Calculated band gap and effective hole mass of crystals of space group I-4m2

The following table holds calculated band gap and effective hole mass for 10 crystals of space group I-4m2. The calculations used PBEsol+D3 and were run in SIESTA.

| crystal | band gap (eV) | hole mass (mₑ) |
|---|---|---|
| Al2GaAs3 | 1.355 | 0.19 |
| Cd5TeSe2S2 | 0.636 | 0.21 |
| Zn3Te2S | 1.317 | 0.24 |
| Al2InAsP2 | 1.438 | 0.24 |
| Cd3SeS2 | 1.025 | 0.26 |
| Mg2HgTe2Se | 0.996 | 0.26 |
| Al3As2P | 1.363 | 0.26 |
| Mg2HgSe2S | 1.274 | 0.37 |
| Mg3Te2S | 2.266 | 0.47 |
| Si4SnC5 | 1.010 | 0.53 |

The effective hole mass ranges from 0.19 mₑ for Al2GaAs3 to 0.53 mₑ for Si4SnC5. Knowing the effective hole mass of a crystal here says little about its band gap. Taking the 3 crystals that contain aluminium as a group, their mean effective hole mass is 0.23 mₑ, against 0.33 mₑ for all others. Whether every one of these crystals can actually be made is not settled by such calculations. Some are known only on paper.